Computed minimum direct gaps for selected crystals of space group Pm

We calculated the minimum direct gaps for 8 crystals of space group Pm with HSE06 in VASP 6.6.1. The results are given in the table. The calculations started from structures that had been relaxed with PBE. The mean atomic mass needed no calculation of the kind described above, since it followed from the formula alone. Whether all of these crystals can actually be made was not settled by the calculations, and some of them exist only on paper.

```json
[
  {"crystal": "TaV2PO10", "minimum direct gap (eV)": 2.80, "mean atomic mass (u)": 34},
  {"crystal": "Y3Sc4InN8", "minimum direct gap (eV)": 1.50, "mean atomic mass (u)": 42},
  {"crystal": "Mg2Zn2SeS3", "minimum direct gap (eV)": 3.10, "mean atomic mass (u)": 44},
  {"crystal": "WSi2PbO8", "minimum direct gap (eV)": 2.02, "mean atomic mass (u)": 48},
  {"crystal": "Al8As7P", "minimum direct gap (eV)": 2.15, "mean atomic mass (u)": 48},
  {"crystal": "SiGe", "minimum direct gap (eV)": 0.93, "mean atomic mass (u)": 50},
  {"crystal": "ScGa2BAs4", "minimum direct gap (eV)": 0.99, "mean atomic mass (u)": 62},
  {"crystal": "Ga8As7P", "minimum direct gap (eV)": 1.19, "mean atomic mass (u)": 70}
]
```

On the whole, the minimum direct gap was smaller where the mean atomic mass was higher. This did not hold for Al8As7P and Y3Sc4InN8. Although the mean atomic mass was higher for Al8As7P (48 u) than for Y3Sc4InN8 (42 u), the minimum direct gap of Al8As7P (2.15 eV) was larger than that of Y3Sc4InN8 (1.50 eV). The minimum direct gap was largest for Mg2Zn2SeS3 and smallest for SiGe, with values of 3.10 eV and 0.93 eV.